For 10 crystals that contain titanium, maximum zone-centre phonon frequency without LO shift and Grüneisen parameter were calculated with PET-OMAD-S in UPET, and the table gives the results.

```
crystal            max. phonon at Γ, no LO shift (cm⁻¹)  Grüneisen parameter at 300 K
TiAlCuIr (F-43m)                                 302.72                          2.27
TiMo (CsCl type)                                 272.66                          1.77
TiTaMo2 (Heusler)                                266.30                          1.71
TiNiSi (Pnma)                                    426.32                          1.62
TiCu (P4/nmm)                                    303.98                          1.60
TiO2 (P2_1/c)                                    772.64                          1.42
Ti3InC (Pm-3m)                                   653.25                          1.40
TiTaAl2 (Pmmm)                                   326.96                          1.33
TiB (Pnma)                                       755.94                          1.27
ZrTiO4 (I4_1/amd)                                892.04                          0.72
```

The highest maximum zone-centre phonon frequency without LO shift is that of ZrTiO4, at 892.04 cm⁻¹, and the lowest is that of TiTaMo2, at 266.30 cm⁻¹. Crystals with a larger Grüneisen parameter mostly have a lower maximum zone-centre phonon frequency without LO shift. TiAlCuIr and TiTaMo2 go against this tendency. The Grüneisen parameter of TiAlCuIr is 2.27 and that of TiTaMo2 is 1.71, but the maximum zone-centre phonon frequency without LO shift of TiAlCuIr, 302.72 cm⁻¹, is higher than that of TiTaMo2, 266.30 cm⁻¹.